## Calculated mean nearest-neighbour distance and density of crystals that contain nickel

Given below are mean nearest-neighbour distance and density of 9 crystals that contain nickel, as calculated with SevenNet-0 using SevenNet 0.13.0. No calculation was needed for the mean atomic mass, which follows directly from the formula.

```
crystal	structure	mean atomic mass (u)	mean nearest-neighbour distance (Å)	density (g/cm³)
Li3Ni	P6_3/mmc	20	2.595	2.384
CoNi3Si8	R-3m	38	2.326	4.802
Al4NiCu2Ru	Cmmm	49	2.549	6.296
Ni2PdRuSi4	Pm	55	2.381	6.821
Ni3Cu	I4/mmm	60	2.494	9.022
NiRuSiGe	P4mm	65	2.505	8.512
NbNi3	I4/mmm	67	2.579	8.955
MnCoNiPt	Pmm2	92	2.431	12.462
NiPtGe2	Pmn2_1	100	2.462	10.806
```

The mean nearest-neighbour distance ranges from 2.326 Å for CoNi3Si8 to 2.595 Å for Li3Ni. No clear relation between the density and the mean nearest-neighbour distance is seen in this table.